## On the mean nearest-neighbour distance, static permittivity, effective hole mass and density of crystals of space group I-4

For 11 crystals of space group I-4, the mean nearest-neighbour distance, static permittivity, effective hole mass and density were calculated with r2SCAN using the unnamed code, and the results are given in the following table.

```
crystal      mean nearest-neighbour distance (Å)  static relative permittivity  hole mass (mₑ)  density (g/cm³)
MgZnAlCuTe4                                2.638                             9            0.41              4.9
Al5Sb4As                                   2.575                            11            0.22              4.1
ZnGa2Se4                                   2.428                            10            0.35              5.1
Mg4BeSe5                                   2.414                             7            0.53              3.4
AlAgSiSe4                                  2.361                             9            0.92              4.6
Cd2SiGeP4                                  2.344                            13            0.27              4.3
MgCdSi2P4                                  2.329                            11            0.36              3.1
NaCdAgSiS4                                 2.313                             8            1.26              3.6
Be2SiSnP4                                  2.230                            11            0.27              3.3
AlAg2BS4                                   2.137                             8            0.91              4.3
LiH2N                                      1.283                             6            4.13              1.2
```

Crystals with a larger effective hole mass tended to have a lower static permittivity. One exception was AlAgSiSe4, whose effective hole mass of 0.92 mₑ was larger than the 0.53 mₑ of Mg4BeSe5, while its static permittivity, 9, was higher than that of Mg4BeSe5, 7. The highest static permittivity in the table was that of Cd2SiGeP4 (13), and the lowest was that of LiH2N (6). The 3 crystals that contain phosphorus had a mean static permittivity of 12, compared with 8 for the others.